Density, mean nearest-neighbour distance and minimum direct gap across a set of crystals of three elements

We have now calculated the density, mean nearest-neighbour distance and minimum direct gap for 14 crystals of three elements, using MS2 in GPAW, and the results are collected in the table.

| crystal | density (g/cm³) | mean nearest-neighbour distance (Å) | minimum direct gap (eV) |
|---|---|---|---|
| RbClO3 (R3m) | 3.1 | 1.82 | 5.694 |
| SnPbTe2 (R-3m) | 7.5 | 3.16 | 0.197 |
| InBO3 (R-3c) | 5.5 | 1.54 | 3.726 |
| Cd2TeSe (R3m) | 5.7 | 2.69 | 0.549 |
| LiGaC (half-Heusler) | 4.8 | 2.16 | 1.791 |
| Ga2SbAs (P-4m2) | 5.4 | 2.53 | 0.223 |
| GaAlN2 (P-4m2) | 4.6 | 1.91 | 2.880 |
| LiAlSi (half-Heusler) | 2.0 | 2.56 | 2.222 |
| Cd2TeSe (P3m1) | 5.7 | 2.69 | 0.564 |
| KClO3 (R3m) | 2.4 | 1.78 | 5.597 |
| KCaF3 (cubic perovskite) | 2.6 | 2.40 | 6.838 |
| Rb2SiF6 (Fm-3m) | 3.4 | 2.00 | 7.833 |
| KNbSe3 (R3m) | 4.5 | 2.63 | 0.847 |
| InAgO2 (R-3m) | 7.2 | 2.10 | 1.247 |

The density ranges from 2.0 g/cm³ for LiAlSi up to 7.5 g/cm³ for SnPbTe2. On the whole, the density goes down as the minimum direct gap goes up, although some crystals may not fit the trend. Compare InBO3 with KNbSe3. The minimum direct gap is larger for InBO3 (3.726 eV against 0.847 eV), but the density of InBO3 is higher (5.5 g/cm³ against 4.5 g/cm³). If we take only the 3 crystals that contain tellurium, their mean density is 6.3 g/cm³, while the rest of the table averages 4.1 g/cm³.